The lattice parameter a, elastic constant C11 and Young's modulus in this table were calculated for 8 crystals of the CsCl type with MACE-MPA-0. The calculations were run in MACE.

| crystal | a (Å) | C11 (GPa) | Young's modulus (GPa) |
|---|---|---|---|
| MgAu | 3.3015 | 91.94 | 74.0 |
| MnAu | 3.2168 | 118.75 | 65.4 |
| InNi | 3.1482 | 141.87 | 99.2 |
| GaNi | 2.9179 | 168.37 | 98.5 |
| ZrRh | 3.3038 | 190.81 | 87.2 |
| HfPt | 3.3338 | 191.76 | 90.7 |
| AlNi | 2.8846 | 213.73 | 184.8 |
| NbMo | 3.2334 | 470.34 | 194.4 |

- Among these crystals, NbMo has the highest elastic constant C11, at 470.34 GPa, and MgAu the lowest, at 91.94 GPa.
- Where the elastic constant C11 is higher, the Young's modulus is mostly higher as well.
- Not every pair follows the pattern. For ZrRh and InNi, the elastic constants C11 are 190.81 GPa and 141.87 GPa, so ZrRh has the higher elastic constant C11, yet the Young's moduli are 87.2 GPa and 99.2 GPa, and the Young's modulus of ZrRh is the lower one.
- For AlNi 213.73 GPa, GaNi 168.37 GPa, InNi 141.87 GPa, where a single element moves down its group, the elastic constant C11 falls from each crystal to the next.